For 6 crystals that contain zinc, we worked out the band gap, degree of spin polarisation near the Fermi level, mean nearest-neighbour distance and maximum atomic spin moment. The method was PBEsol, and the program was VASP. The table shows the values.

```
crystal   structure  band gap (eV)  degree of spin polarisation (%)  mean nearest-neighbour distance (Å)  max. spin moment of an atom (μB)
MnZnS2        P-6m2          0.000                              0.4                                2.363                              4.26
YZnFeO4         R3m          0.000                              1.4                                1.969                              3.35
Mn2ZnNi      P4/mmm          0.000                             48.2                                2.500                              3.17
Zn4Fe4CO       Pmmm          0.000                             53.7                                2.098                              2.65
NbZn2Fe      P4/mmm          0.000                             16.8                                2.610                              2.44
ZnCoTeO        P3m1          0.000                             78.1                                2.098                              2.16
```

NbZn2Fe has the largest mean nearest-neighbour distance in the table, at 2.610 Å. YZnFeO4 has the smallest mean nearest-neighbour distance, at 1.969 Å. We see no clear link between the mean nearest-neighbour distance and the maximum atomic spin moment here.